Below are the calculated gap between filled and empty levels, distance to the site's neighbours and change in volume per atom of 10 antimony-doped crystals. The calculations used HSE06 as implemented in the unnamed plane-wave code.

```
crystal	crystal structure	defect	gap between filled and empty levels (eV)	mean distance to neighbours (Å)	change in volume (%)
Nb2O5	C2/c	Sb-doped, cell of 42 atoms	4.2	1.98	-0.3
Cd3Hg2SeS4	I-4m2	Sb-doped, cell of 30 atoms	0.0	2.64	2.4
SnPb3Se4	Pmn2_1	Sb-doped, cell of 32 atoms	0.0	3.02	0.0
PdS	P4_2/m	Sb-doped, cell of 32 atoms	0.0	2.54	2.3
CuInS2	I-42d	Sb-doped, cell of 32 atoms	1.0	2.64	1.3
InGaZnO4	R3m	Sb-doped, cell of 28 atoms	1.7	2.28	1.9
TiS2	I4_1/amd	Sb-doped, cell of 24 atoms	0.0	2.56	3.5
Zn3P2	P4_2/nmc	Sb-doped, cell of 40 atoms	0.0	2.67	2.3
BaYAgTe3	Cmcm	Sb-doped, cell of 36 atoms	0.0	2.98	-0.3
AlSiP3	Pnma	Sb-doped, cell of 40 atoms	0.7	2.51	1.6
```

On the whole, distance to the site's neighbours and gap between filled and empty levels move in opposite directions here: where the distance to the site's neighbours is larger, the gap between filled and empty levels is mostly smaller. A departure from this pattern is seen for Sb-doped CuInS2 and Sb-doped PdS. Their distances to the site's neighbours are 2.64 Å and 2.54 Å, so Sb-doped CuInS2 has the larger distance to the site's neighbours, but the gaps between filled and empty levels are 1.0 eV and 0.0 eV, so the gap between filled and empty levels of Sb-doped CuInS2 is larger. In distance to the site's neighbours, the table spans from Sb-doped Nb2O5, at 1.98 Å, up to Sb-doped SnPb3Se4, at 3.02 Å.